**Calculated effective hole mass and band gap of crystals that contain chlorine**

The table below gives the effective hole mass and band gap of 12 crystals that contain chlorine, calculated with WC in SIESTA 5.4.2.

| crystal | structure | hole mass (mₑ) | band gap (eV) |
|---|---|---|---|
| Ag5Cl4F | I4/mmm | 1.9 | 0.3 |
| InCdS2Cl | P2/m | 1.0 | 0.7 |
| Cs2AgSbCl6 | Fm-3m | 0.3 | 1.1 |
| Li2PtCl6 | Fm-3m | 2.1 | 1.3 |
| Cs2PtCl6 | Fm-3m | 3.3 | 1.8 |
| KClO3 | R3m | 2.4 | 4.5 |
| RbClO3 | R3m | 2.7 | 4.6 |
| CsClO3 | R3m | 2.6 | 4.7 |
| Ca2Cl3F | Pmn2_1 | 2.7 | 4.7 |
| Rb2LiLuCl6 | R-3m | 1.7 | 5.1 |
| Cs2LiLuCl6 | R-3m | 1.8 | 5.1 |
| BaClF | P4/nmm | 1.5 | 5.7 |

There is no evident connection here between band gap and effective hole mass. In the series KClO3 4.5 eV, RbClO3 4.6 eV, CsClO3 4.7 eV, the band gap rises at each step down the group.